The minimum optical phonon frequency, lattice parameter b and lattice parameter c shown here were obtained from PET-MAD-S 1.6 calculations in UPET for 7 crystals of space group Pmmn that contain carbon.

```
crystal  min. optical phonon at Γ (cm⁻¹)   b (Å)  c (Å)
HfTiC2                               129  4.5152   6.36
RuC2                                 111  4.2690   5.26
TiTaC2                               105  4.3978   6.24
Zr2SiC                                90  5.1107   7.55
Hf2SiC                                35  5.0605   7.53
Ta2SiC                               -90  4.7768   7.44
Ti2SiC                              -116  4.8138   7.25
```

When the crystals were compared, those with a larger lattice parameter b mostly also had a larger lattice parameter c. Ti2SiC and Ta2SiC went against this. With 4.8138 Å, Ti2SiC had a larger lattice parameter b than Ta2SiC, which had 4.7768 Å. Even so, the lattice parameter c of Ti2SiC, 7.25 Å, was smaller than that of Ta2SiC, 7.44 Å. At the top end, the lattice parameter b of Zr2SiC was 5.1107 Å. At the bottom end was RuC2, with a lattice parameter b of 4.2690 Å. Averaged over the 4 crystals that contain silicon, the lattice parameter b was 4.9405 Å. For the other crystals it was 4.3940 Å. For Ti2SiC 4.8138 Å, Zr2SiC 5.1107 Å, Hf2SiC 5.0605 Å, where one element was exchanged for the one below it in its group, the lattice parameter b showed no steady trend. When the phonon calculation gave an imaginary frequency, we wrote it in the table as a negative value. This indicated that the structure was not stable in the form we used.